Films with (11-20) faces: band gap and surface energy

Below are band gap and surface energy of 11 films with (11-20) faces. We calculated them with SIESTA at the LDA level.

<table>
<tr><th>crystal</th><th>crystal structure</th><th>film</th><th>band gap (eV)</th><th>surface energy (J/m²)</th></tr>
<tr><td>CoCu(11-20)</td><td>WC type</td><td>7.4 Å</td><td>0.000</td><td>2.9</td></tr>
<tr><td>NiPd(11-20)</td><td>R-3m</td><td>4.0 Å</td><td>0.000</td><td>2.6</td></tr>
<tr><td>ScInN2(11-20)</td><td>P3m1</td><td>5.3 Å</td><td>0.946</td><td>1.8</td></tr>
<tr><td>Al3Ir(11-20)</td><td>P6_3/mmc</td><td>6.4 Å</td><td>0.000</td><td>1.7</td></tr>
<tr><td>NiPtTe2(11-20)</td><td>R3m</td><td>5.8 Å</td><td>0.000</td><td>0.9</td></tr>
<tr><td>CdSnAs2(11-20)</td><td>R-3m</td><td>7.9 Å</td><td>0.000</td><td>0.7</td></tr>
<tr><td>MgPbTeSe(11-20)</td><td>R3m</td><td>8.5 Å</td><td>1.373</td><td>0.5</td></tr>
<tr><td>Zn2CdSe3(11-20)</td><td>P3m1</td><td>8.1 Å</td><td>1.907</td><td>0.5</td></tr>
<tr><td>In2SbP(11-20)</td><td>P3m1</td><td>8.7 Å</td><td>1.197</td><td>0.5</td></tr>
<tr><td>ZnHgTeSe(11-20)</td><td>P3m1</td><td>4.3 Å</td><td>2.452</td><td>0.3</td></tr>
<tr><td>VTlC2(11-20)</td><td>R3m</td><td>7.0 Å</td><td>0.179</td><td>−0.1</td></tr>
</table>

The highest surface energy in the table belongs to CoCu(11-20), at 2.9 J/m². The lowest belongs to VTlC2(11-20), at −0.1 J/m². The band gap and the surface energy tend to move in opposite directions.

An example against the trend: ScInN2(11-20) has a band gap of 0.946 eV, CdSnAs2(11-20) one of 0.000 eV. The surface energy of ScInN2(11-20) is 1.8 J/m², which is higher than 0.7 J/m² for CdSnAs2(11-20). Averaged over the 3 crystals that contain selenium, the surface energy is 0.4 J/m². For the rest it is 1.4 J/m².